For this exercise, 11 point defects in crystals that contain magnesium were calculated with LDA in SIESTA 5.4.2, and the table gives their maximum gap near the Fermi level and maximum atomic spin moment. A relaxation with PBEsol preceded these calculations and provided the crystal structures.

| crystal | crystal structure | defect | max. gap near the Fermi level (eV) | max. spin moment of an atom (μB) |
|---|---|---|---|---|
| MgMnS3 | R-3 | Cr-doped, cell of 30 atoms | 0.327 | 2.5 |
| MgF2 | P4_2/mnm | S-doped, −1% biaxial strain in the (001) plane, cell of 24 atoms | 3.648 | 0.8 |
| MgCdSn2O6 | R3 | 8.33% N | 0.800 | 0.6 |
| MgSiN2 | Pna2_1 | C-doped, cell of 32 atoms | 3.304 | 0.6 |
| Mg2Ga3InO8 | R-3m | Mg vacancy, cell of 27 atoms | 2.588 | 0.4 |
| MgZnO2 | C2/m | Ag-doped, cell of 36 atoms | 1.275 | 0.4 |
| MgZn3O4 | Pmm2 | Mg vacancy, −1% biaxial strain in the (001) plane, cell of 31 atoms | 1.442 | 0.3 |
| Mg3ZnO4 | R-3m | Zn vacancy, cell of 31 atoms | 3.653 | 0.2 |
| Mg2Pd3O8 | P6_3mc | Mg vacancy (6-fold site), cell of 25 atoms | 0.697 | 0.2 |
| K2MgH4 | I4/mmm | 12.5% O, +3.6% biaxial strain in the (001) plane | 3.004 | 0.2 |
| Mg4Si2GeSnN8 | P1 | Mg-on-Si antisite (site 2 of 2), cell of 32 atoms | 2.939 | 0.0 |

Knowing the maximum atomic spin moment of a crystal here tells us little about its maximum gap near the Fermi level. In this set, no crystal has a maximum atomic spin moment above that of Cr-doped MgMnS3 (2.5 μB), and none has one below that of the Mg-on-Si antisite in Mg4Si2GeSnN8 (0.0 μB).